## Overview of gap between filled and empty levels, change in volume per atom and distance to the site's neighbours for mercury-doped crystals

Below are 8 mercury-doped crystals with their gap between filled and empty levels, change in volume per atom and distance to the site's neighbours, as calculated in the unnamed code with HSE06.

<table>
<tr><th>crystal</th><th>crystal structure</th><th>defect</th><th>gap between filled and empty levels (eV)</th><th>change in volume (%)</th><th>mean distance to neighbours (Å)</th></tr>
<tr><td>Li2O</td><td>antifluorite</td><td>Hg-doped, cell of 48 atoms</td><td>1.341</td><td>6.59</td><td>2.35</td></tr>
<tr><td>Al2O3</td><td>Pbcn</td><td>Hg-doped, cell of 40 atoms</td><td>1.347</td><td>3.74</td><td>2.18</td></tr>
<tr><td>Cu3AsS4</td><td>Pmn2_1</td><td>Hg-doped, cell of 32 atoms</td><td>0.000</td><td>3.03</td><td>2.56</td></tr>
<tr><td>BP</td><td>wurtzite</td><td>Hg-doped, cell of 72 atoms</td><td>0.000</td><td>2.42</td><td>2.31</td></tr>
<tr><td>ZnS</td><td>P6_3mc</td><td>Hg-doped, cell of 32 atoms</td><td>2.978</td><td>1.70</td><td>2.51</td></tr>
<tr><td>Ga4CdBi4S</td><td>Cm</td><td>Hg-doped, cell of 30 atoms</td><td>0.000</td><td>1.06</td><td>2.84</td></tr>
<tr><td>CdSe</td><td>wurtzite</td><td>Hg-doped, cell of 36 atoms</td><td>1.425</td><td>0.10</td><td>2.67</td></tr>
<tr><td>CdP2</td><td>Pna2_1</td><td>Hg-doped, cell of 24 atoms</td><td>2.076</td><td>-0.23</td><td>2.59</td></tr>
</table>

In terms of change in volume per atom, Hg-doped CdP2 sits at the low end with -0.23 % and Hg-doped Li2O at the high end with 6.59 %. On the whole, the change in volume per atom and the distance to the site's neighbours move in opposite directions: a larger change in volume per atom tends to come with a smaller distance to the site's neighbours. Hg-doped Ga4CdBi4S and Hg-doped CdP2 go the other way. Although the change in volume per atom of Hg-doped Ga4CdBi4S (1.06 %) is larger than that of Hg-doped CdP2 (-0.23 %), the distance to the site's neighbours of Hg-doped Ga4CdBi4S (2.84 Å) is larger than that of Hg-doped CdP2 (2.59 Å).